# Energy above the bulk and mean nearest-neighbour distance, computed for sheets that contain tellurium

The table lists energy above the bulk and mean nearest-neighbour distance for 9 sheets that contain tellurium. All values were calculated at the rev-vdW-DF2 level with Quantum ESPRESSO.

| crystal | form | energy above the bulk (J/m²) | mean nearest-neighbour distance (Å) |
|---|---|---|---|
| SnTe | 3 layers | 0.27 | 2.9591 |
| InSiTe3 | single layer | 0.29 | 2.5907 |
| HfTeSe | single layer | 0.32 | 2.7402 |
| Ge2Bi3SbTe8 | single layer | 0.33 | 3.0077 |
| Bi2Te3 | 2 layers | 0.35 | 3.1153 |
| Mo3TeSe5 | single layer | 0.35 | 2.5548 |
| Bi3SbTe6 | 2 layers | 0.35 | 3.0812 |
| AlCuSb4Te8 | 2 layers | 0.40 | 2.8955 |
| GePbTeC | 3 layers | 0.55 | 2.2933 |

The values of energy above the bulk give no clear indication of mean nearest-neighbour distance here. The highest energy above the bulk in the table is that of GePbTeC (0.55 J/m²), the lowest that of SnTe (0.27 J/m²).